**Computed maximum atomic spin moment and gap between filled and empty levels for point defects in crystals that contain oxygen**

For 9 point defects in crystals that contain oxygen, the maximum atomic spin moment and gap between filled and empty levels were calculated with MVS in VASP 6.6.1. The results are given in the following table. The geometries were taken from an earlier relaxation with r2SCAN.

| crystal | crystal structure | defect | max. spin moment of an atom (μB) | gap between filled and empty levels (eV) |
|---|---|---|---|---|
| Mg4NiO5 | C2/m | Fe-doped, cell of 50 atoms | 3.631 | 0.070 |
| PbTiO3 | P4mm | Rh-doped, cell of 40 atoms | 0.748 | 0.000 |
| Li2O | antifluorite | 2.5% Cd | 0.196 | 0.549 |
| YCuO2 | R-3m | Ti-doped, cell of 28 atoms | 0.823 | 0.270 |
| ZnO | zinc blende | As-doped, cell of 32 atoms | 0.267 | 0.000 |
| LiNbO3 | R-3 | Hg-doped, cell of 40 atoms | 0.298 | 0.121 |
| MoO3 | P2_1/c | P-doped, cell of 32 atoms | 0.520 | 0.546 |
| Zr3TiO8 | I-42m | Bi-doped, cell of 24 atoms | 0.245 | 0.195 |
| GaInO3 | P6_3/mmc | Hg-doped, cell of 40 atoms | 0.175 | 0.000 |

From these data, no systematic connection between gap between filled and empty levels and maximum atomic spin moment can be identified.